# Calculated effective electron mass, effective hole mass and net spin moment per atom of crystals of four elements

The table lists the effective electron mass, effective hole mass and net spin moment per atom of 8 crystals of four elements, calculated with r2SCAN in VASP.

| crystal | structure | electron mass (mₑ) | hole mass (mₑ) | net moment per atom (μB) |
|---|---|---|---|---|
| Mn2CdSe2S | Imm2 | 0.11 | 0.304 | 1.667 |
| Li2MnSnS4 | Pc | 0.88 | 0.924 | 0.625 |
| Ba2RuBiO6 | Fm-3m | 1.72 | 0.219 | 0.300 |
| Sr2RuBiO6 | Fm-3m | 1.74 | 0.200 | 0.300 |
| CaMgNi4O8 | I-4 | 1.75 | 1.847 | 0.286 |
| MnTl4SnF12 | R-3m | 4.60 | 2.144 | 0.167 |
| Sc2TiBiO6 | R3 | 2.87 | 3.904 | 0.100 |
| LaMnAsO | P4/nmm | 7.96 | 0.483 | 0.000 |

In this set, LaMnAsO has the smallest net spin moment per atom, 0.000 μB, and Mn2CdSe2S the largest, 1.667 μB. In general, the net spin moment per atom is smaller where the effective electron mass is larger.

MnTl4SnF12 and Sc2TiBiO6 run against this tendency. The effective electron mass is 4.60 mₑ for MnTl4SnF12 and 2.87 mₑ for Sc2TiBiO6, but the net spin moment per atom of MnTl4SnF12, 0.167 μB, is larger than that of Sc2TiBiO6, 0.100 μB. Crystals that contain oxygen, 5 in this table, reach a mean net spin moment per atom of 0.197 μB. The remaining crystals have a mean of 0.820 μB.